Below are volume per atom, maximum zone-centre phonon frequency without LO shift, transverse speed of sound and shear modulus for 9 crystals of three elements. All values come from SevenNet-0 calculations run in SevenNet.

| crystal | structure | volume per atom (Å³) | max. phonon at Γ, no LO shift (cm⁻¹) | transverse speed of sound (km/s) | shear modulus (GPa) |
|---|---|---|---|---|---|
| LiBiTe2 | R-3m | 29.79 | 220 | 1.56 | 16 |
| Ni3RuSi8 | Cmmm | 13.79 | 323 | 1.71 | 15 |
| Zn4CdO5 | I-4m2 | 13.25 | 502 | 2.32 | 31 |
| MgCo7O8 | P3m1 | 12.24 | 499 | 2.25 | 24 |
| VIrO3 | R3c | 10.77 | 543 | 2.23 | 45 |
| Zn5Te4Se | R3m | 28.35 | 194 | 1.75 | 16 |
| Hf2Sb2O7 | Fd-3m | 13.60 | 765 | 2.97 | 70 |
| Fe4Ni5Pt | P2/m | 11.71 | 277 | 2.22 | 50 |
| NiCu2Ag | P2 | 13.16 | 248 | 1.87 | 32 |

- The highest transverse speed of sound belongs to Hf2Sb2O7 with 2.97 km/s, the lowest transverse speed of sound to LiBiTe2 with 1.56 km/s.
- Crystals with higher maximum zone-centre phonon frequencies without LO shift mostly have higher transverse speeds of sound as well.
- The trend does not always hold. Ni3RuSi8 has a higher maximum zone-centre phonon frequency without LO shift than NiCu2Ag (323 cm⁻¹ against 248 cm⁻¹), yet its transverse speed of sound is lower: 1.71 km/s compared with 1.87 km/s.
- A mean transverse speed of sound of 2.44 km/s holds for the 4 crystals that contain oxygen. The rest average 1.82 km/s.